Fermi velocity and density of states near the Fermi level across a set of crystals that contain copper

Using VASP with LAK, the Fermi velocity and density of states near the Fermi level were calculated for 15 crystals that contain copper. The table below shows what came out. The atomic positions and cell shapes come from an earlier relaxation with PBEsol. The mean atomic mass in the table comes from the formula of each crystal, not from the calculations.

| crystal | structure | mean Fermi velocity (×10⁵ m/s) | DOS within 0.2 eV of the Fermi level (states/eV per atom) | mean atomic mass (u) |
|---|---|---|---|---|
| Ta2CuRu | P4mm | 4.3 | 0.4 | 132 |
| Cu2PtIr | R3m | 3.7 | 0.9 | 129 |
| CuW | P4/nmm | 4.4 | 0.4 | 124 |
| CuAgPt | P3m1 | 9.3 | 0.3 | 122 |
| CoCuPt | P3m1 | 4.6 | 0.7 | 106 |
| CuAgPdSn | F-43m | 11.7 | 0.3 | 99 |
| Cu3Au | P-6m2 | 10.9 | 0.3 | 97 |
| CuRu | WC type | 3.8 | 1.2 | 82 |
| NiCuSn | I4mm | 7.5 | 0.4 | 80 |
| CuMo | P4/nmm | 4.6 | 0.5 | 80 |
| CoCuMo2 | P4/mmm | 3.7 | 0.9 | 79 |
| CoCuAg | P3m1 | 5.3 | 0.5 | 77 |
| CoNi2Cu | P2/m | 3.8 | 0.7 | 60 |
| AlCu | P4/nmm | 10.0 | 0.2 | 45 |
| Al2CoCu | P4/mmm | 4.2 | 0.4 | 44 |

In this table, a higher density of states near the Fermi level mostly comes with a lower Fermi velocity. We should read this as a tendency, since not every pair of crystals follows it. We can see an exception when we compare CoCuPt with Al2CoCu. CoCuPt has the higher density of states near the Fermi level (0.7 states/eV per atom against 0.4 states/eV per atom), and yet its Fermi velocity of 4.6 ×10⁵ m/s is higher than the 4.2 ×10⁵ m/s of Al2CoCu. The 3 crystals that contain silver have a mean Fermi velocity of 8.8 ×10⁵ m/s, while the rest have a mean of 5.5 ×10⁵ m/s.